We look at 17 crystals that contain barium. Their maximum atomic spin moment and volume per atom were calculated with PBE+U. The code was VASP.

| crystal | max. spin moment of an atom (μB) | volume per atom (Å³) |
|---|---|---|
| Ba2ScCoO5 (Imma) | 2.84 | 15.50 |
| Ba3FeNiO6 (R-3c) | 4.23 | 15.10 |
| Ba3Ta2CrO9 (C2/m) | 3.68 | 14.33 |
| Ba3Ta2VO9 (P-3m1) | 2.56 | 14.14 |
| KBa2V3O10 (P4/mmm) | 0.00 | 14.03 |
| Ba2LuVO6 (Fm-3m) | 0.00 | 13.99 |
| Ba4ZrMn3O12 (R-3m) | 3.03 | 13.81 |
| BaFeNiF7 (C2) | 4.41 | 13.64 |
| Ba3CrRu2O9 (P6_3/mmc) | 2.80 | 13.51 |
| Ba6TiV5O18 (P1) | 1.81 | 13.42 |
| BaCr2Al2O7 (Cmcm) | 2.96 | 13.08 |
| Ba3Ti4Cr2O15 (C2) | 2.07 | 12.86 |
| BaSrNi4O8 (Pmmn) | 1.29 | 12.82 |
| BaTi2V2O9 (Pmmn) | 1.14 | 12.70 |
| BaNiC2O6 (C2/m) | 1.83 | 12.46 |
| BaLaMn2O6 (P4/mmm) | 3.63 | 12.36 |
| BaLa3Cr4O12 (Pm) | 2.86 | 12.31 |

Volume per atom does not tell us much about maximum atomic spin moment here. There is no clear pattern. BaNiC2O6 and BaLaMn2O6 have nearly the same volume per atom: 12.46 Å³ and 12.36 Å³. Their maximum atomic spin moment differs clearly: 1.83 μB against 3.63 μB. Ba2ScCoO5 has the largest volume per atom, at 15.50 Å³. BaLa3Cr4O12 has the smallest, at 12.31 Å³.